**Results for films with (100) faces that contain nitrogen, mean nearest-neighbour distance and surface energy**

For 9 films with (100) faces that contain nitrogen I computed the mean nearest-neighbour distance and surface energy with PET-OMAD-S in UPET, and the results are collected in the table below.

| crystal | crystal structure | film | mean nearest-neighbour distance (Å) | surface energy (J/m²) |
|---|---|---|---|---|
| Mg3PN(100) | Pnma | 11.8 Å | 2.1711 | 1.11 |
| TaNbN2(100) | Imm2 | 5.8 Å | 2.0567 | 3.29 |
| TiVW2N2(100) | Imm2 | 4.2 Å | 2.0396 | 1.86 |
| Ti2N(100) | rutile | 7.4 Å | 2.0315 | 2.50 |
| ScGaInN3(100) | P2_1/m | 5.6 Å | 2.0313 | 2.43 |
| Ti2Mo2CN(100) | I-4m2 | 6.3 Å | 2.0143 | 2.12 |
| NbCrN(100) | P4/nmm | 6.0 Å | 1.9923 | 3.04 |
| Cu2IN(100) | I-4m2 | 3.5 Å | 1.9429 | 0.43 |
| GaAlN2(100) | Pca2_1 | 8.2 Å | 1.8408 | 1.95 |

Comparing the surface energy with the mean nearest-neighbour distance row by row, no consistent pattern shows up. The surface energy spans from 0.43 J/m² for Cu2IN(100) up to 3.29 J/m² for TaNbN2(100).